## Aluminium-doped crystals compared by distance to the site's neighbours, change in volume per atom and density of states near the Fermi level

The table lists the distance to the site's neighbours, change in volume per atom and density of states near the Fermi level of 6 aluminium-doped crystals, all calculated with PBE in VASP 6.6.1.

```
crystal    crystal structure                      defect  mean distance to neighbours (Å)  change in volume (%)  DOS within 0.4 eV of the Fermi level (states/eV per atom)
CdPd5Se               P4/mmm  Al-doped, cell of 28 atoms                             2.80                 -1.17                                                       0.37
NiSi2               fluorite  Al-doped, cell of 24 atoms                             2.40                  0.07                                                       0.27
YSc5N6                 P-3m1  Al-doped, cell of 36 atoms                             2.20                 -1.25                                                       0.03
TiTaSi4                 Amm2  Al-doped, cell of 30 atoms                             2.64                  0.21                                                       0.39
Mo3Si                  Pm-3n  Al-doped, cell of 32 atoms                             2.77                  0.46                                                       0.50
LaNiIrAs2             P4/nmm  Al-doped, cell of 30 atoms                             2.60                  1.49                                                       0.45
```

The change in volume per atom ranges from -1.25 % for Al-doped YSc5N6 up to 1.49 % for Al-doped LaNiIrAs2. Crystals with a larger change in volume per atom tend to have a higher density of states near the Fermi level as well. Not every pair fits, however. Compared with Al-doped CdPd5Se, Al-doped NiSi2 has the larger change in volume per atom, 0.07 % against -1.17 %, and still its density of states near the Fermi level of 0.27 states/eV per atom is lower than the 0.37 states/eV per atom of Al-doped CdPd5Se.